Crystals of four elements: density, formation energy and mean nearest-neighbour distance

For 8 crystals of four elements, the density, formation energy and mean nearest-neighbour distance are given in the following table. The values were obtained from calculations with SevenNet-0 in SevenNet. No calculation is needed for the mean atomic mass, since it follows from the formula of each crystal.

| crystal | structure | density (g/cm³) | formation energy (eV/atom) | mean nearest-neighbour distance (Å) | mean atomic mass (u) |
|---|---|---|---|---|---|
| Si6GeSnO16 | C2 | 2.658 | -2.5032 | 1.65 | 25.7 |
| AlGa3As3N | Pm | 4.880 | -0.2819 | 2.22 | 59.4 |
| Co2Pd2Si3Ge | Pm | 7.413 | -0.5486 | 2.33 | 60.9 |
| CaOsTeO2 | P4/mmm | 7.141 | -0.8996 | 2.34 | 78.0 |
| GaCuSeS | I2_12_12_1 | 4.889 | -0.5279 | 2.35 | 61.1 |
| AlGaSbN | P-6m2 | 4.381 | 0.6402 | 2.45 | 58.1 |
| CoAu2Pd3Sn2 | Pmm2 | 12.384 | -0.2138 | 2.80 | 126.2 |
| GeSn2Te2Se | P3m1 | 5.900 | -0.2814 | 2.93 | 107.4 |

For AlGaSbN, the formation energy is highest in the table, at 0.6402 eV/atom. For Si6GeSnO16, it is lowest, at -2.5032 eV/atom. In general, the formation energy tends to be higher where the mean nearest-neighbour distance is larger. This is a tendency, not a strict rule. Not all crystals follow the trend, as CaOsTeO2 and AlGa3As3N show. The mean nearest-neighbour distance is larger for CaOsTeO2 (2.34 Å versus 2.22 Å), but the formation energy of CaOsTeO2, -0.8996 eV/atom, is lower than that of AlGa3As3N, -0.2819 eV/atom. The 3 crystals that contain germanium have a mean formation energy of -1.1111 eV/atom. For the others, a mean of -0.2566 eV/atom is found.